All 8 crystals of three elements in the table were calculated in the unnamed code with PBEsol, and the Poisson's ratio, Young's modulus, Debye temperature and bulk modulus given are the resulting values.

```
crystal   structure  Poisson's ratio  Young's modulus (GPa)  elastic Debye temperature (K)  bulk modulus (GPa)
Sc3AlN4      P4/mmm             0.19                 399.01                         935.39              216.43
NbWSi4         C2/m             0.18                 394.98                         633.87              206.08
Sc2GaN3        Immm             0.25                 320.67                         743.32              212.81
Al2RhMo      P4/mmm             0.28                 253.93                         500.63              193.31
TiVO4          Pnc2             0.33                 239.61                         691.23              231.88
LuGaO3       P6_3cm             0.30                 212.88                         460.27              177.45
FeRu5Sn6       C2/m             0.32                 164.93                         324.70              150.52
ThLaZn         Ima2             0.32                  63.36                         181.02               59.07
```

Sc3AlN4 has the highest Young's modulus in the table, at 399.01 GPa, while ThLaZn has the lowest Young's modulus, at 63.36 GPa. Broadly speaking, crystals whose Debye temperature is higher mostly have a higher Young's modulus too. Comparing Sc2GaN3 and NbWSi4 shows an exception. The Debye temperature is higher for Sc2GaN3 (743.32 K) than for NbWSi4 (633.87 K). The Young's modulus, however, is lower for Sc2GaN3 (320.67 GPa) than for NbWSi4 (394.98 GPa).